Band gaps for a set of crystals of two elements

For 6 crystals of two elements, the band gaps were calculated with r2SCAN0 using the unnamed code. The results are given below. The column of mean atomic mass follows from composition alone.

| crystal | mean atomic mass (u) | band gap (eV) |
|---|---|---|
| ZrSe2 (CdI2 type) | 83.1 | 1.8 |
| BaS (CsCl type) | 84.7 | 3.4 |
| HfN (NiAs type) | 96.2 | 0.0 |
| TlCl (CsCl type) | 119.9 | 3.8 |
| CsI (CsCl type) | 129.9 | 5.9 |
| HfOs (CsCl type) | 184.4 | 1.6 |

Within this set, the mean atomic mass does not follow the band gap in any clear way.